### Crystals that contain germanium compared by formation energy, volume per atom, band gap and density

The table below lists the formation energy, volume per atom, band gap and density of 11 crystals that contain germanium, all calculated with r2SCAN+D3(BJ)-ATM in the unnamed plane-wave code.

```
crystal       structure  formation energy (eV/atom)  volume per atom (Å³)  band gap (eV)  density (g/cm³)
TiSi2GeN4O2          P1                     -1.5712                 13.30          3.229              3.3
MgGeN2           Pna2_1                     -0.7776                 11.65          3.401              4.5
Cs4GeSnI11Cl         Cm                     -1.2836                 42.88          0.147              4.6
ZrGeO4             P2/c                     -2.6579                 12.22          4.033              5.2
Ge3N4             I-43d                     -0.1534                 11.19          2.468              5.8
TiGe2              Fddd                     -0.4320                 15.61          0.000              6.8
ThGeO4           I4_1/a                     -3.0481                 12.70          4.913              8.0
TiWSi2Ge2          F222                     -0.2440                 14.39          0.000              8.3
W2MoSi3Ge3           C2                     -0.0997                 14.04          0.000             10.1
W2MoGe6            C222                      0.0901                 14.91          0.000             11.1
Pt8Si3Ge         P4/mmm                     -0.6890                 15.63          0.000             15.2
```

Of the crystals in the table, 3 contain oxygen. Their mean band gap is 4.058 eV, against 0.752 eV for the others. There is a general tendency in the table for a larger band gap to go along with a lower formation energy. One exception is Ge3N4. Its band gap of 2.468 eV is larger than the 0.000 eV of Pt8Si3Ge, but its formation energy, at -0.1534 eV/atom, is higher than that of Pt8Si3Ge, at -0.6890 eV/atom.